### Point defects in crystals that contain cobalt: maximum atomic spin moment and distance to the site's neighbours

The table below has 8 point defects in crystals that contain cobalt in it. The columns are maximum atomic spin moment and distance to the site's neighbours. None of it is measured. It all comes from r2SCAN runs in GPAW.

```
crystal     crystal structure                      defect  max. spin moment of an atom (μB)  mean distance to neighbours (Å)
YCo5                   P6/mmm                      10% Zn                             1.868                           2.4605
CoSi                    P2_13                      25% Be                             0.645                           2.4928
Fe2Co3Ni3               P-4m2                    16.7% Li                             3.003                           2.5097
Fe9Co7                  Pm-3m                    11.1% Ru                             3.105                           2.5143
Co                        fcc  Ag-doped, cell of 27 atoms                             1.981                           2.5679
Al2CoRh                P4/mmm                      25% Pd                             0.810                           2.7464
Fe6CoNi2Pd               P4mm                    16.7% Ga                             3.114                           2.7833
Y2CoRu3                  R-3m                      25% Hf                             1.568                           3.0751
```

What about the maximum atomic spin moment and the distance to the site's neighbours? In this table I don't see a clear link between them. The distance to the site's neighbours runs from 2.4605 Å for YCo5 with 10% Zn up to 3.0751 Å for Y2CoRu3 with 25% Hf.